For 7 crystals that contain hafnium, the Poisson's ratio and minimum optical phonon frequency were computed at the MACE-MPA-0 level with MACE. The results are collected in the table.

```
crystal     structure  Poisson's ratio  min. optical phonon at Γ (cm⁻¹)
Sr2Hf3PbO9     P4/mmm             0.26                              −85
CaMgHf2P4      P4/mmm             0.24                               45
Zr2HfNb2N5        R3m             0.33                               66
Sr2HfPbO6        C2/m             0.30                               70
HfCo3Si4           Pm             0.34                               83
Mg4HfSiO8        C2/m             0.28                              107
Hf2Ti3NbC6       C2/m             0.21                              126
```

Of all entries, the minimum optical phonon frequency is highest for Hf2Ti3NbC6 (126 cm⁻¹) and lowest for Sr2Hf3PbO9 (−85 cm⁻¹). For these crystals, the minimum optical phonon frequency cannot be judged from the Poisson's ratio, as no clear trend is seen.

Where a phonon frequency is shown as negative, an imaginary frequency is meant. A structure with an imaginary frequency is not stable in the form in which it was calculated. Calculations of this kind do not show whether all of these crystals can be made. Some of them exist only on paper.